Crystals that contain caesium compared by maximum zone-centre phonon frequencies without LO shift

The values below are calculated with AM05 in Quantum ESPRESSO and cover the maximum zone-centre phonon frequencies without LO shift of 6 crystals that contain caesium. We take the mean atomic mass from the formula, so it does not depend on the calculations.

| crystal | mean atomic mass (u) | max. phonon at Γ, no LO shift (cm⁻¹) |
|---|---|---|
| CsI (CsCl type) | 130 | 47 |
| CsCl (CsCl type) | 84 | 75 |
| Cs2LiYCl6 (Fm-3m) | 57 | 272 |
| Cs2LiInCl6 (Fm-3m) | 60 | 267 |
| CsNbO3 (P4mm) | 55 | 852 |
| CsBr (CsCl type) | 106 | 56 |

CsNbO3 has the highest maximum zone-centre phonon frequency without LO shift in the table (852 cm⁻¹), and CsI has the lowest maximum zone-centre phonon frequency without LO shift (47 cm⁻¹). The order by maximum zone-centre phonon frequency without LO shift is the exact reverse of the order by mean atomic mass for every crystal in the table. Along CsCl 75 cm⁻¹, CsBr 56 cm⁻¹, CsI 47 cm⁻¹, one element descends its group and the maximum zone-centre phonon frequency without LO shift falls with each step.